We calculate the mean nearest-neighbour distances of 11 crystals of space group R3m with SevenNet-l3i5, using SevenNet, and collect the results in the table below. Unlike the other columns, the mean atomic mass comes directly from the formula rather than from the calculations.

```json
[
  {"crystal": "Si7GeC8", "mean nearest-neighbour distance (Å)": 1.90, "mean atomic mass (u)": 22.8},
  {"crystal": "AlBP2", "mean nearest-neighbour distance (Å)": 2.06, "mean atomic mass (u)": 24.9},
  {"crystal": "KLiNb2O6", "mean nearest-neighbour distance (Å)": 1.98, "mean atomic mass (u)": 32.8},
  {"crystal": "AlGaSbP", "mean nearest-neighbour distance (Å)": 2.47, "mean atomic mass (u)": 62.4},
  {"crystal": "CrCuSe2", "mean nearest-neighbour distance (Å)": 2.43, "mean atomic mass (u)": 68.4},
  {"crystal": "Zr2GaNi8Ag", "mean nearest-neighbour distance (Å)": 2.53, "mean atomic mass (u)": 69.1},
  {"crystal": "In4P3N", "mean nearest-neighbour distance (Å)": 2.41, "mean atomic mass (u)": 70.8},
  {"crystal": "Cd5SeS4", "mean nearest-neighbour distance (Å)": 2.58, "mean atomic mass (u)": 76.9},
  {"crystal": "CrAgSe2", "mean nearest-neighbour distance (Å)": 2.56, "mean atomic mass (u)": 79.5},
  {"crystal": "Al2In3Sb3As2", "mean nearest-neighbour distance (Å)": 2.69, "mean atomic mass (u)": 91.4},
  {"crystal": "CrAgTe2", "mean nearest-neighbour distance (Å)": 2.75, "mean atomic mass (u)": 103.8}
]
```

The mean atomic mass and the mean nearest-neighbour distance follow a common tendency, with a higher mean atomic mass generally going with a larger mean nearest-neighbour distance. In4P3N departs from this trend: its mean atomic mass is higher than that of AlGaSbP (70.8 u against 62.4 u), yet its mean nearest-neighbour distance is smaller (2.41 Å against 2.47 Å). The largest mean nearest-neighbour distance belongs to CrAgTe2, with 2.75 Å. At the other end, the mean nearest-neighbour distance of Si7GeC8 is smallest, with 1.90 Å.